Below are 7 crystals of space group P4/nmm with their volume per atom and density of states near the Fermi level. All values were calculated with PBE in VASP.

```
crystal   volume per atom (Å³)  DOS within 0.2 eV of the Fermi level (states/eV per atom)
NaMnAs                   18.49                                                      0.705
LuRh2As2                 17.67                                                      0.501
LaCuPO                   17.23                                                      0.404
Fe2Sb                    16.02                                                      0.801
LiNiP                    13.51                                                      0.697
TiWN                     12.06                                                      0.882
NiCu                     11.39                                                      1.085
```

The volume per atom ranges from 11.39 Å³ for NiCu up to 18.49 Å³ for NaMnAs. If you compare two crystals, the one with the higher density of states near the Fermi level usually has the smaller volume per atom. Take NaMnAs and LaCuPO, which do not fit: the density of states near the Fermi level of NaMnAs is higher (0.705 states/eV per atom, against 0.404 states/eV per atom for LaCuPO), whilst its volume per atom is larger (18.49 Å³, against 17.23 Å³). With a density of states near the Fermi level of 0.705 states/eV per atom, NaMnAs is very close to LiNiP at 0.697 states/eV per atom. Their volume per atom is another matter, at 18.49 Å³ and 13.51 Å³ respectively.